## Point defects in crystals that contain germanium: maximum shift of a host atom and defect formation energy

The table below lists the maximum shift of a host atom and defect formation energy of 11 point defects in crystals that contain germanium, calculated with LDA in GPAW.

```
crystal    crystal structure                                                                                              defect  max. shift of a host atom (Å)  defect formation energy (eV)
Nb3Ge                  Pm-3n                                                                        Ge vacancy, cell of 31 atoms                          0.018                         3.321
Si4Ge5Sn                  Cm                                                   Si-on-Ge antisite (site 4 of 5), cell of 30 atoms                          0.037                         0.030
Si2GeC                   R3m                                                   Si-on-Ge antisite (site 1 of 2), cell of 32 atoms                          0.069                        −0.343
SiGeSe2S2                 C2                                                                  S-on-Se antisite, cell of 30 atoms                          0.074                        −0.415
Si3GeO8                   C2                                                   Ge-on-Si antisite (site 2 of 2), cell of 24 atoms                          0.148                         3.632
Si2GeSn                 Pmm2  Sn-on-Si antisite (next to 2 Si and 2 Sn), +2% biaxial strain in the (001) plane, cell of 32 atoms                          0.162                         0.042
Si4GeC                  Imm2                                                                         C vacancy, cell of 29 atoms                          0.322                        −0.171
GeSn                    P3m1                                                          Sn vacancy (site 1 of 4), cell of 31 atoms                          0.388                         2.372
SiGe10Sn                  Pm                                                                   Ge interstitial, cell of 25 atoms                          1.669                         2.653
SiGe2Sn                P-4m2                                                                   Sn interstitial, cell of 33 atoms                          1.692                         2.877
Co2NiGe2                P3m1                                                                    B interstitial, cell of 31 atoms                          2.103                         0.267
```

Sorting the crystals by defect formation energy does not bring any clear order into the maximum shift of a host atom.

Defect energies are given for neutral defects, with atoms exchanged with the pure elements.